The densities of states near the Fermi level in this table belong to 7 crystals of space group Fd-3m and result from calculations with PBEsol in FLEUR MaX-R8.1. All calculations use geometries relaxed beforehand with PBE. The column with the mean atomic mass follows from the formula and does not depend on the calculations.

| crystal | DOS within 0.2 eV of the Fermi level (states/eV per atom) | mean atomic mass (u) |
|---|---|---|
| LiPb | 0.416 | 107.1 |
| LiIn | 0.213 | 60.9 |
| NaTl | 0.412 | 113.7 |
| LiCd | 0.342 | 59.7 |
| Cu | 0.337 | 63.5 |
| NaIn | 0.264 | 68.9 |
| LiAl | 0.175 | 17.0 |

LiPb has the highest density of states near the Fermi level in the table, 0.416 states/eV per atom, and LiAl has the lowest, 0.175 states/eV per atom. In general, a higher density of states near the Fermi level goes with a higher mean atomic mass in this table. LiCd and NaIn go against the tendency. The density of states near the Fermi level of LiCd is higher (0.342 states/eV per atom, compared with 0.264 states/eV per atom), and still its mean atomic mass is lower: 59.7 u compared with 68.9 u.